Ionisation energy and minimum direct gap of sheets that contain selenium

The ionisation energy and minimum direct gap given below for 10 sheets that contain selenium were obtained from LDA calculations performed with CP2K 2026.2. Structural relaxation had been carried out with PBE+D3(BJ) before the present calculations.

```
crystal,form,ionisation energy (eV),minimum direct gap (eV)
Ga3SeS2,single layer,6.117,2.09
Sc4Te3Se3,2 layers,5.641,0.43
Mo2SeS3,2 layers,5.701,1.49
As2Se3,4 layers,5.126,0.66
MoSe2,single layer,5.386,1.58
Sb2Se3,2 layers,5.113,0.80
ZnCd3Se4,single layer,6.168,1.95
BiSbTe2Se,3 layers,5.065,0.32
In3TeSeS,2 layers,5.603,0.95
ZrSe2,4 layers,5.655,0.96
```

As a rule, though not in every case, the ionisation energy is higher for crystals whose minimum direct gap is larger. MoSe2 and Sc4Te3Se3 depart from this trend: MoSe2 has the larger minimum direct gap (1.58 eV against 0.43 eV), yet its ionisation energy is lower (5.386 eV against 5.641 eV). Ga3SeS2 shows the largest minimum direct gap of all entries, 2.09 eV. At the other end of the range lies BiSbTe2Se, with 0.32 eV. Taking the 3 entries that contain tellurium separately, we obtain a mean minimum direct gap of 0.57 eV, against 1.36 eV for the rest of the table.